So we have 10 crystals that contain sulfur. For each, the table shows the formation energy, minimum direct gap, density and mean nearest-neighbour distance, calculated with r2SCAN+D3(BJ). The code was the unnamed code.

| crystal | formation energy (eV/atom) | minimum direct gap (eV) | density (g/cm³) | mean nearest-neighbour distance (Å) |
|---|---|---|---|---|
| Mg6Se5S (R3) | -1.51 | 3.501 | 3.14 | 2.5112 |
| H8C16S3 (P2_12_12_1) | 0.02 | 3.060 | 1.65 | 1.2446 |
| Zn6Se5S (R3) | -0.85 | 2.089 | 5.19 | 2.3914 |
| Sn2SeS3 (P-3m1) | -0.56 | 1.643 | 4.78 | 2.5965 |
| Sn2SeS3 (C2/m) | -0.55 | 1.423 | 4.76 | 2.5814 |
| LiCuS (P6_3/mmc) | -0.85 | 1.376 | 4.01 | 2.4006 |
| WMoSe3S (Pmn2_1) | -0.77 | 1.363 | 7.65 | 2.4660 |
| BiSbS3 (C2/m) | -0.38 | 1.315 | 5.49 | 2.5397 |
| ZrPtSe2S2 (Pm) | -1.02 | 0.873 | 6.42 | 2.4821 |
| AlGa2Tl3Se3S3 (Cm) | -0.50 | 0.565 | 6.00 | 2.4984 |

What about the minimum direct gap and the mean nearest-neighbour distance? In this table I don't see a clear link between them. Calculations like these do not show if all these crystals can be made. Some of them exist only on paper.